The density, mean nearest-neighbour distance, elastic constant C12 and Fermi velocity shown for these 6 elemental crystals are calculated values, obtained with r2SCAN+D3(BJ) in GPAW 26.7.0.

| crystal | structure | density (g/cm³) | mean nearest-neighbour distance (Å) | C12 (GPa) | mean Fermi velocity (×10⁵ m/s) |
|---|---|---|---|---|---|
| Cd | hcp | 8.92 | 2.9612 | 55.7 | 14.5 |
| Ag | bcc | 10.50 | 2.8084 | 114.0 | 14.3 |
| Tl | hcp | 11.66 | 3.3782 | 33.9 | 11.6 |
| Na | bcc | 1.05 | 3.6108 | 7.6 | 11.3 |
| Li | bcc | 0.57 | 2.9726 | 13.6 | 9.3 |
| Ca | fcc | 1.58 | 3.9066 | 16.3 | 4.6 |

No other crystal in the table reaches the elastic constant C12 of Ag, 114.0 GPa, and none falls below that of Na, 7.6 GPa. In most rows, density and elastic constant C12 move together: a higher density usually comes with a higher elastic constant C12. The rule does not hold for every pair. Tl has a higher density than Cd (11.66 g/cm³ against 8.92 g/cm³), yet a lower elastic constant C12 (33.9 GPa against 55.7 GPa).